## Data on minimum direct gaps for crystals of space group Cm that contain germanium

Using VASP at the HSE06 level, we calculated the minimum direct gaps of 11 crystals of space group Cm that contain germanium. The table summarizes the results. Prior relaxation of the structures used r2SCAN. The mean atomic mass requires no calculation, as the formula determines it.

```
crystal        minimum direct gap (eV)  mean atomic mass (u)
HfAl4Si2GeO14                    5.894                  29.1
Zr2HfGeO8                        5.540                  46.8
Zr2SiGeO8                        5.471                  34.3
Zr2TiGeO8                        5.218                  35.9
HfGa4Si2GeO14                    4.788                  36.8
HfIn4Si2GeO14                    4.295                  45.0
Sc2Ge2Te4Se                      1.425                  91.6
Si10GeSn                         0.858                  39.3
HfSi5Ge6                         0.651                  62.9
Ge2Sb2Te4S                       0.647                 103.5
Ge4Sn3Te6Se                      0.575                 106.5
```

In most cases, the mean atomic mass is lower where the minimum direct gap is larger. The trend does not hold for Zr2HfGeO8 and HfGa4Si2GeO14. Although the minimum direct gap of Zr2HfGeO8 is larger (5.540 eV versus 4.788 eV), its mean atomic mass, 46.8 u, is higher than that of HfGa4Si2GeO14, 36.8 u. Crystals that contain oxygen, 6 in number, average 5.201 eV in minimum direct gap, while the rest average 0.831 eV. The minimum direct gap drops steadily as one element descends its group: HfAl4Si2GeO14 5.894 eV, HfGa4Si2GeO14 4.788 eV, HfIn4Si2GeO14 4.295 eV.